## A look at band gap and shear modulus in crystals that contain oxygen

The following table brings together 16 crystals that contain oxygen, with band gap and shear modulus for each, as calculated with PBEsol in the unnamed program.

\begin{tabular}{lrr}
\hline
crystal & band gap (eV) & shear modulus (GPa) \\
\hline
ZnCd5O6 (P31m) & 0.00 & 19 \\
Li3AlGa2O6 (Cm) & 1.17 & 41 \\
Ba2CeRuO6 (Fm-3m) & 0.00 & 63 \\
Ba3InO (Pm-3m) & 0.00 & 18 \\
Y3NbO7 (Cmcm) & 2.89 & 87 \\
ThZrTiO6 (Cm) & 3.28 & 59 \\
Sc3O (P6\_322) & 0.00 & 52 \\
Li3Al2GaO6 (Cm) & 1.52 & 43 \\
La2ScAlO6 (C2/m) & 3.97 & 87 \\
ZnO (wurtzite) & 0.70 & 40 \\
CdSbO3 (R3) & 1.26 & 33 \\
Ba2TiSnO6 (Fm-3m) & 3.02 & 104 \\
Ti2SnPbO6 (I4mm) & 1.11 & 40 \\
In2Ag2S3O (Pm) & 0.55 & 23 \\
TaAgO3 (cubic perovskite) & 1.62 & 92 \\
La2ScInO6 (P2\_1/c) & 3.69 & 69 \\
\hline
\end{tabular}

The highest shear modulus in the table belongs to Ba2TiSnO6, at 104 GPa, while Ba3InO sits at the other end with 18 GPa. There is a general trend linking the two properties. Crystals whose shear modulus is higher mostly have a band gap that is larger too. The comparison between Ba2CeRuO6 and CdSbO3 breaks the pattern. The shear modulus is 63 GPa for Ba2CeRuO6 and 33 GPa for CdSbO3, but the band gap of Ba2CeRuO6, 0.00 eV, is smaller than the 1.26 eV found for CdSbO3. The same kind of departure appears for Sc3O and ZnO. Here Sc3O is the crystal with the higher shear modulus, at 52 GPa rather than 40 GPa, but its band gap, 0.00 eV, is smaller than the 0.70 eV of ZnO.